Below are the density of states near the Fermi level and maximum atomic spin moment of 9 films that contain nickel. The values are results of PW91 calculations carried out with FLEUR. The geometries were taken from earlier relaxations with PBE.

| crystal | crystal structure | film | DOS within 0.2 eV of the Fermi level (states/eV per atom) | max. spin moment of an atom (μB) |
|---|---|---|---|---|
| Fe2Ni(001) | I4/mmm | 16.6 Å | 0.9 | 2.795 |
| Al2Fe3Ni5(110) | – | 9 Å, Al at the surface | 0.8 | 2.614 |
| Fe4Ni3Ru2(10-10) | – | 10 Å, Ru at the surface | 1.3 | 2.615 |
| Mn2Fe3Ni5(110) | – | 9 Å, Mn at the surface | 0.8 | 3.792 |
| NiPt(101) | P4/mmm | 17.4 Å | 1.5 | 0.823 |
| Mn2Fe4Ni3(10-10) | – | 10 Å, Mn at the surface | 1.1 | 3.616 |
| FeNi(110) | – | 9 Å, Fe at the surface | 0.9 | 2.945 |
| MnInNi2(110) | Heusler | 8.6 Å | 0.7 | 3.743 |
| MnNi(110) | P4/mmm | 6.2 Å | 0.7 | 3.648 |

Crystals with a larger maximum atomic spin moment mostly have a lower density of states near the Fermi level. This does not hold for Mn2Fe4Ni3(10-10) and Al2Fe3Ni5(110): Mn2Fe4Ni3(10-10) has the larger maximum atomic spin moment of the two, 3.616 μB compared with 2.614 μB, while its density of states near the Fermi level of 1.1 states/eV per atom is higher than the 0.8 states/eV per atom of Al2Fe3Ni5(110). Averaged over the 4 crystals that contain manganese, the maximum atomic spin moment is 3.700 μB, compared with 2.358 μB for the remaining crystals.